## Crystals of space group Pm-3m compared by minimum optical phonon frequency and transverse speed of sound

Here 12 crystals of space group Pm-3m appear with their minimum optical phonon frequency and transverse speed of sound, each computed with SevenNet-0 using SevenNet.

```
crystal   min. optical phonon at Γ (cm⁻¹)  transverse speed of sound (km/s)
Sr3PbF8                             79.65                               2.4
Lu3InS4                            -41.60                               1.5
HfTa3C4                             62.95                               3.1
Eu3GaO                              46.97                               1.9
Co3PbC                              62.09                               1.8
V3CdN                               80.81                               2.9
In8Ag3Au                            30.26                               1.0
Ti3VC4                             173.82                               5.4
Ta3VC4                              79.82                               3.2
Hf3VC4                             114.55                               3.6
Zr3VC4                             120.65                               4.8
Ba3GeO                              28.14                               1.8
```

Of all entries, Ti3VC4 reaches the highest minimum optical phonon frequency (173.82 cm⁻¹), while Lu3InS4 stays at the lowest (-41.60 cm⁻¹). In most pairs of crystals, the one with the higher minimum optical phonon frequency also has the higher transverse speed of sound.

Compare Sr3PbF8 with HfTa3C4: Sr3PbF8 has the higher minimum optical phonon frequency (79.65 cm⁻¹ versus 62.95 cm⁻¹) but the lower transverse speed of sound (2.4 km/s versus 3.1 km/s). Crystals that contain vanadium (5 of them) reach a mean minimum optical phonon frequency of 113.93 cm⁻¹, against 38.35 cm⁻¹ for the rest. Along Ti3VC4 173.82 cm⁻¹, Zr3VC4 120.65 cm⁻¹, Hf3VC4 114.55 cm⁻¹, one element descends its group and the minimum optical phonon frequency falls step by step.

Some frequencies in the table carry a minus sign. The sign stands for an imaginary frequency, and an imaginary frequency means that this form of the structure is not stable.